In this example we computed the outward shift of the neighbours and maximum shift of a host atom of 9 point defects in crystals that contain tungsten. Every calculation used SevenNet-l3i5 and was run in SevenNet.

| crystal | crystal structure | defect | mean outward shift of neighbours (Å) | max. shift of a host atom (Å) |
|---|---|---|---|---|
| Ta2WMoP4 | Amm2 | Ta vacancy (site 2 of 2), cell of 23 atoms | −0.02 | 0.078 |
| TiCuW | P3m1 | Cu-on-W antisite, cell of 27 atoms | −0.02 | 0.180 |
| WMo4C5 | Amm2 | W-on-Mo antisite (site 2 of 2), cell of 30 atoms | −0.01 | 0.020 |
| WMoSi4 | Cmmm | W-on-Mo antisite, cell of 36 atoms | 0.01 | 0.011 |
| WO3 | P4/mmm | W vacancy, +2% biaxial strain in the (001) plane, cell of 31 atoms | 0.02 | 0.160 |
| WSiGe2O8 | Cmm2 | O vacancy (site 3 of 4), cell of 23 atoms | 0.04 | 0.634 |
| ReWO6 | P4/mmm | Re vacancy, cell of 31 atoms | 0.07 | 0.219 |
| Ti3WO8 | Cmmm | Ti vacancy (site 1 of 2), cell of 23 atoms | 0.21 | 0.287 |
| WMoO6 | P4cc | O vacancy (next to 1 Mo), cell of 31 atoms | 0.51 | 0.511 |

The maximum shift of a host atom was largest for the O vacancy in WSiGe2O8 at 0.634 Å and smallest for the W-on-Mo antisite in WMoSi4 at 0.011 Å. When we sorted the crystals by maximum shift of a host atom, the outward shift of the neighbours mostly rose along with it: where the maximum shift of a host atom was larger, the outward shift of the neighbours was usually larger too. Not all crystals followed this. Compared with the W-on-Mo antisite in WMoSi4, the Cu-on-W antisite in TiCuW had a larger maximum shift of a host atom, 0.180 Å against 0.011 Å, and still a smaller outward shift of the neighbours, −0.02 Å against 0.01 Å. Among the crystals, 5 contain oxygen. Their mean maximum shift of a host atom was 0.362 Å, while the others had a mean maximum shift of a host atom of 0.072 Å.